Crystals that contain cadmium: band gap, volume per atom and effective electron mass

Listed here are 10 crystals that contain cadmium with their band gap, volume per atom and effective electron mass. I obtained every value from LDA calculations run in Quantum ESPRESSO 7.5.

| crystal | structure | band gap (eV) | volume per atom (Å³) | electron mass (mₑ) |
|---|---|---|---|---|
| CdPbSe2 | R3m | 0.83 | 31.709 | 0.45 |
| Cd6SeS5 | P3m1 | 0.58 | 24.507 | 0.09 |
| CdAs2O6 | P-31m | 2.14 | 10.923 | 0.26 |
| CdPbTe2 | P3m1 | 0.54 | 38.082 | 0.29 |
| CdP2O6 | P-31m | 4.35 | 9.477 | 0.39 |
| BaCdF4 | P4/mmm | 3.83 | 15.362 | 0.47 |
| ZnGa4CdO8 | F-43m | 2.20 | 10.610 | 0.23 |
| GaInCdTe4 | I-4 | 0.85 | 31.245 | 0.08 |
| Cd4PbSeS4 | I-4m2 | 0.95 | 26.128 | 0.18 |
| MgCdTe2 | R3m | 1.25 | 32.705 | 0.10 |

Where the band gap is larger, the volume per atom tends to be smaller. MgCdTe2 goes against this. Its band gap is larger than that of Cd6SeS5 (1.25 eV against 0.58 eV), yet its volume per atom is larger (32.705 Å³ against 24.507 Å³). I find the largest value of band gap for CdP2O6, 4.35 eV, and the smallest for CdPbTe2, 0.54 eV. Mean band gap: 2.90 eV for the 3 crystals that contain oxygen, 1.26 eV for the rest.

I expect the band gaps from LDA to be smaller than measured ones, as is usual for this method.